The table lists the minimum optical phonon frequency, maximum zone-centre phonon frequency without LO shift, mean nearest-neighbour distance and density of 18 crystals of space group P2_1, calculated with PET-OMat-S in UPET 0.3.1.

| crystal | min. optical phonon at Γ (cm⁻¹) | max. phonon at Γ, no LO shift (cm⁻¹) | mean nearest-neighbour distance (Å) | density (g/cm³) |
|---|---|---|---|---|
| GaFe2N | 79.65 | 626.4 | 1.9908 | 7.35 |
| Al2GaSbN2 | 96.86 | 628.2 | 2.0651 | 4.95 |
| Ni2AsPS2 | 120.90 | 386.3 | 2.2609 | 5.36 |
| FeNiSi2 | 173.40 | 445.7 | 2.3058 | 6.42 |
| FeMoSi2 | 138.92 | 439.2 | 2.3425 | 6.67 |
| NaBiP2Se6 | 26.30 | 478.1 | 2.3574 | 4.74 |
| MnAlFeAs | 113.32 | 378.3 | 2.3737 | 6.76 |
| CoPtSi2 | 78.06 | 341.4 | 2.3754 | 10.04 |
| CrMoSi2 | 142.67 | 443.4 | 2.3876 | 6.32 |
| FePtGe2 | 74.98 | 276.0 | 2.4082 | 11.11 |
| NiPtSiGe | 56.40 | 355.7 | 2.4235 | 10.21 |
| Co2SbAsSe2 | 103.84 | 283.6 | 2.4238 | 7.62 |
| FeMoGe2 | 97.60 | 295.8 | 2.4438 | 8.53 |
| PdMoSi2 | 106.40 | 395.5 | 2.4860 | 7.46 |
| Ru2Sb2TeS | 86.33 | 348.4 | 2.5042 | 8.07 |
| ZnTl2Cl4 | 18.39 | 276.8 | 2.5561 | 4.51 |
| NbMnSn2 | 59.10 | 218.7 | 2.7629 | 8.17 |
| Na5YSe2S2 | 40.25 | 301.3 | 2.7631 | 2.69 |

With 2.7631 Å, the mean nearest-neighbour distance of Na5YSe2S2 is the largest in the table. The mean nearest-neighbour distance of GaFe2N, 1.9908 Å, is the smallest. As a tendency, a larger mean nearest-neighbour distance goes with a lower maximum zone-centre phonon frequency without LO shift. A few crystals may depart from it. Not every pair follows the tendency. PdMoSi2 has the larger mean nearest-neighbour distance (2.4860 Å, compared with 2.3754 Å for CoPtSi2), yet its maximum zone-centre phonon frequency without LO shift is higher (395.5 cm⁻¹, compared with 341.4 cm⁻¹). Likewise, the tendency does not hold for Ru2Sb2TeS and FePtGe2. Ru2Sb2TeS has the larger mean nearest-neighbour distance of the two (2.5042 Å, while FePtGe2 has 2.4082 Å), and yet its maximum zone-centre phonon frequency without LO shift (348.4 cm⁻¹) is higher than that of FePtGe2 (276.0 cm⁻¹). The mean nearest-neighbour distance of CrMoSi2 (2.3876 Å) is close to that of FePtGe2 (2.4082 Å). Their maximum zone-centre phonon frequency without LO shift, however, differs clearly, at 443.4 cm⁻¹ against 276.0 cm⁻¹.